Below are work function, density of states near the Fermi level and surface energy of 8 films with (110) faces, calculated with LDA using VASP.

| crystal | crystal structure | film | work function (eV) | DOS within 0.2 eV of the Fermi level (states/eV per atom) | surface energy (J/m²) |
|---|---|---|---|---|---|
| NiSiAs(110) | half-Heusler | 5.9 Å | 5.10 | 0.402 | 0.819 |
| Fe2CoNi(110) | Pmmm | 7.9 Å | 5.43 | 1.640 | 2.877 |
| TiWSi4(110) | F222 | 6.0 Å | 4.52 | 0.630 | 2.761 |
| Si2Sn(110) | I4_1/amd | 7.0 Å | 4.46 | 0.414 | 1.112 |
| Au(110) | fcc | 17.2 Å | 5.44 | 0.299 | 1.409 |
| TiNiCu(110) | I4mm | 6.5 Å | 4.75 | 0.724 | 2.098 |
| FeCoRuSi(110) | F-43m | 8.0 Å | 5.11 | 0.892 | 2.482 |
| VN(110) | zinc blende | 10.8 Å | 4.85 | 0.812 | 1.953 |

A higher surface energy usually goes with a higher density of states near the Fermi level. One exception is TiWSi4(110). Its surface energy is higher than that of VN(110) (2.761 J/m² vs 1.953 J/m²), but its density of states near the Fermi level is lower (0.630 states/eV per atom vs 0.812 states/eV per atom). At 2.877 J/m², the surface energy of Fe2CoNi(110) is the highest here. The surface energy of NiSiAs(110), 0.819 J/m², is the lowest.